## Minimum direct gap and electron affinity of films with (10-10) faces

Listed: 13 films with (10-10) faces, with their minimum direct gap and electron affinity from PBEsol calculations in SIESTA 5.4.2. The geometries used here come from a relaxation with PBE.

```
crystal	crystal structure	film	minimum direct gap (eV)	electron affinity (eV)
Rb2SnF6(10-10)	P-3m1	21.4 Å	4.91	2.281
Mg2CdO3(10-10)	P-3m1	5.4 Å	0.24	2.327
SiC(10-10)	P6_3mc	8.0 Å, H-capped	2.66	2.370
Y2Sc4Al3N9(10-10)	–	8 Å, Y at the surface	0.51	2.432
ScAlN2(10-10)	R-3m	3.5 Å	1.84	2.653
BN(10-10)	wurtzite	11.1 Å	4.58	2.725
Lu2Sc4Al3N9(10-10)	–	8 Å, Lu at the surface	0.61	2.786
Sc2AlN3(10-10)	–	8 Å, Sc at the surface	0.79	2.999
NbGaC2(10-10)	P6_3mc	11.9 Å	0.32	3.122
ScAl3O6(10-10)	P-3m1	10.9 Å	3.10	3.200
SiGe(10-10)	R-3m	6.9 Å, H-capped	1.45	3.395
Sn2PbS3(10-10)	P-3m1	14.5 Å	0.70	4.056
CdTe(10-10)	P3_221	9.3 Å	0.65	4.386
```

CdTe(10-10) has the largest electron affinity in the table, 4.386 eV, and Rb2SnF6(10-10) the smallest, 2.281 eV. Minimum direct gap and electron affinity appear unrelated in these data.